**Table of mean nearest-neighbour distance, net spin moment per atom, density of states near the Fermi level and formation energy for crystals of space group C2/m**

Here we look at 7 crystals of space group C2/m. The table shows their mean nearest-neighbour distance, net spin moment per atom, density of states near the Fermi level and formation energy. We calculated these values with PBEsol, using VASP.

<table>
<tr><th>crystal</th><th>mean nearest-neighbour distance (Å)</th><th>net moment per atom (μB)</th><th>DOS within 0.2 eV of the Fermi level (states/eV per atom)</th><th>formation energy (eV/atom)</th></tr>
<tr><td>CoPd5</td><td>2.6819</td><td>0.64</td><td>1.29</td><td>0.03</td></tr>
<tr><td>Ni2PdPt</td><td>2.5831</td><td>0.51</td><td>1.50</td><td>0.00</td></tr>
<tr><td>Mn2ZnNi4Ge</td><td>2.4845</td><td>1.00</td><td>0.48</td><td>-0.22</td></tr>
<tr><td>CoNi5</td><td>2.4398</td><td>0.79</td><td>1.31</td><td>0.00</td></tr>
<tr><td>Fe5Ni2</td><td>2.4269</td><td>1.86</td><td>1.06</td><td>0.07</td></tr>
<tr><td>Cr2CuS4</td><td>2.2921</td><td>0.29</td><td>0.62</td><td>-0.59</td></tr>
<tr><td>Li2AlNiO4</td><td>1.9368</td><td>0.12</td><td>0.25</td><td>-2.10</td></tr>
</table>

- The net spin moment per atom is largest for Fe5Ni2. Its value is 1.86 μB. The net spin moment per atom is smallest for Li2AlNiO4. Its value is 0.12 μB.
- Now compare the formation energy with the net spin moment per atom. Crystals with a higher formation energy mostly have a larger net spin moment per atom as well. This is a tendency, not a strict rule.
- Be careful with this trend. For CoPd5, the formation energy is 0.03 eV/atom and the net spin moment per atom is 0.64 μB. For Mn2ZnNi4Ge, the formation energy is -0.22 eV/atom and the net spin moment per atom is 1.00 μB. Here the higher formation energy comes with a net spin moment per atom that is smaller.